Results for crystals that contain tungsten: formation energy, density and volume per atom

For 11 crystals that contain tungsten, the formation energy, density and volume per atom come from calculations with PBEsol in VASP 6.6.1. The table collects them.

| crystal | formation energy (eV/atom) | density (g/cm³) | volume per atom (Å³) |
|---|---|---|---|
| MgCdW2O6 (Pmn2_1) | −1.81 | 9.2 | 10.82 |
| ReWTeSe9 (P3m1) | 0.14 | 6.8 | 24.68 |
| ReWS6 (P4/m) | −0.22 | 5.7 | 20.32 |
| Zr3WSi2 (Fmm2) | −0.66 | 8.2 | 17.39 |
| Nb3Ni4WSi4 (Pm) | −0.71 | 8.6 | 13.02 |
| ReW2O9 (P-3m1) | −2.01 | 7.1 | 13.66 |
| ZrWGe4O8 (P2/m) | −1.75 | 6.0 | 13.74 |
| Fe3WSb4 (P2/m) | 0.13 | 9.8 | 17.84 |
| TiAg2WO6 (R3) | −1.79 | 7.9 | 11.43 |
| HfWCN (R3m) | −0.82 | 14.8 | 10.89 |
| CoW (P4/mmm) | 0.02 | 15.8 | 12.73 |

At the top of the range in volume per atom is ReWTeSe9, with 24.68 Å³. At the bottom is MgCdW2O6, with 10.82 Å³. As a tendency, the volume per atom is larger in crystals whose formation energy is higher. An exception to the trend: HfWCN has a higher formation energy than ReW2O9 (−0.82 eV/atom against −2.01 eV/atom), but a smaller volume per atom (10.89 Å³ against 13.66 Å³). CoW and ZrWGe4O8 also break the trend. CoW has the higher formation energy (0.02 eV/atom against −1.75 eV/atom), but its volume per atom is smaller (12.73 Å³ against 13.74 Å³). The 3 crystals that contain rhenium have a mean volume per atom of 19.55 Å³. The others have a mean of 13.48 Å³.